## Calculated volume per atom and density of crystals of space group P2/m

I calculated the volume per atom and density of 10 crystals of space group P2/m with vdW-DF-C09, using SIESTA 5.4.2, and collected the results in the table below. The column with the mean atomic mass comes from the formulas, not from the calculations.

| crystal | mean atomic mass (u) | volume per atom (Å³) | density (g/cm³) |
|---|---|---|---|
| HfPtTe4 | 147 | 27.8 | 8.79 |
| YScIn2N4 | 52 | 12.8 | 6.79 |
| TaPt2SnS8 | 79 | 19.5 | 6.70 |
| ZrHf2SnSe8 | 100 | 25.0 | 6.64 |
| ZrHfSe4 | 98 | 24.5 | 6.63 |
| ZrSnSe4 | 88 | 25.6 | 5.70 |
| NbInP2I2 | 87 | 26.3 | 5.50 |
| ZrTiSe4 | 76 | 22.9 | 5.50 |
| BaZrAl4Ge4 | 63 | 21.6 | 4.81 |
| SiSeS | 46 | 19.6 | 3.92 |

I find the largest volume per atom for HfPtTe4 (27.8 Å³) and the smallest volume per atom for YScIn2N4 (12.8 Å³). As a rule, the mean atomic mass is higher where the volume per atom is larger, though not in every case. NbInP2I2 has a larger volume per atom than ZrHf2SnSe8 (26.3 Å³ against 25.0 Å³), yet its mean atomic mass is lower (87 u against 100 u). I see the same kind of exception for BaZrAl4Ge4 and TaPt2SnS8. With 21.6 Å³, BaZrAl4Ge4 has a larger volume per atom than TaPt2SnS8 with 19.5 Å³, but its mean atomic mass of 63 u is lower than the 79 u of TaPt2SnS8. The 3 crystals that contain hafnium have a mean volume per atom of 25.8 Å³, the others one of 21.2 Å³. These results do not establish that all of the crystals can be produced. Some of them have so far only been described on paper.